# Table of minimum direct gap, mean nearest-neighbour distance and effective electron mass, crystals that contain zinc

For 20 crystals that contain zinc, the minimum direct gap, mean nearest-neighbour distance and effective electron mass were calculated in CP2K with LDA. The results are tabulated here. The mean atomic mass is not a calculated result. It follows from the formula.

```
crystal	minimum direct gap (eV)	mean nearest-neighbour distance (Å)	electron mass (mₑ)	mean atomic mass (u)
Mg4ZnO5 (I4/mmm)	3.72	2.093	0.34	24.3
Mg2ZnO3 (I4/mmm)	3.44	2.097	0.29	27.0
V2ZnO6 (C2/m)	2.15	1.736	2.28	29.3
ZnSiN2 (P2_1/c)	3.68	1.787	0.39	30.4
MgZnO2 (R3m)	1.55	1.957	0.23	30.4
ZnAlGaO4 (R3m)	1.96	1.913	0.28	32.3
ZnO (zinc blende)	0.64	1.955	0.12	40.7
ZnGeO2 (P4mm)	1.81	1.989	0.78	42.5
Zn2SnO4 (Imma)	0.95	1.998	0.22	44.8
Zn2GaIn3O8 (Cm)	0.79	1.990	0.16	48.1
ZnSnO2 (I4mm)	1.33	2.073	0.24	54.0
CaZnSeS (R3m)	1.58	2.424	0.14	54.1
Zn5Se2S3 (Cm)	1.46	2.322	0.14	58.1
ZnSiAs2 (I-42d)	1.09	2.369	0.34	60.8
MgZn3Se4 (R3m)	1.32	2.434	0.10	67.0
ZnCd7S8 (P3m1)	0.96	2.471	0.11	69.3
ZnCd4Se2S3 (Imm2)	0.58	2.453	0.08	76.9
ZnCdHgS3 (Imm2)	0.51	2.414	0.07	79.1
MgZnCd2Te4 (Cm)	1.08	2.701	0.09	103.1
ZnPbSe2 (Cm)	0.88	2.481	0.14	107.6
```

The largest minimum direct gap belongs to Mg4ZnO5, at 3.72 eV. The smallest minimum direct gap belongs to ZnCdHgS3, at 0.51 eV. A larger effective electron mass mostly goes with a larger minimum direct gap in this table. Zn2GaIn3O8 has a larger effective electron mass than MgZn3Se4 (0.16 mₑ against 0.10 mₑ). Its minimum direct gap is nevertheless smaller: 0.79 eV against 1.32 eV. The 4 crystals that contain cadmium have a mean minimum direct gap of 0.78 eV, the others one of 1.77 eV.

Whether each crystal can actually be made is not settled by these calculations. Some are known only on paper.